## Crystals of two elements: minimum direct gap, Poisson's ratio and elastic constant C44

We calculated the minimum direct gap, Poisson's ratio and elastic constant C44 of 9 crystals of two elements. The method was r2SCAN+D4, and the program was VASP.

```
crystal    structure  minimum direct gap (eV)  Poisson's ratio  C44 (GPa)
GaAs     zinc blende                      1.0            0.241       60.0
ZnTe     zinc blende                      1.9            0.301       31.2
BN       zinc blende                      9.6            0.118      472.9
Bi2Se3          R-3m                      0.7            0.245       16.8
GaS             R-3m                      2.2            0.248       12.8
BeO      zinc blende                      8.6            0.201      229.8
InP      zinc blende                      1.1            0.283       47.1
BeTe     zinc blende                      4.0            0.215       53.2
MgO      zinc blende                      4.4            0.324       90.0
```

Of all crystals listed, BN has the highest elastic constant C44 (472.9 GPa). GaS has the lowest elastic constant C44 (12.8 GPa). The minimum direct gap generally increases with the elastic constant C44. This holds for most, though not necessarily all, of the crystals. GaAs and GaS run against this trend. GaAs has the higher elastic constant C44 (60.0 GPa against 12.8 GPa). Yet its minimum direct gap is smaller, at 1.0 eV against 2.2 eV.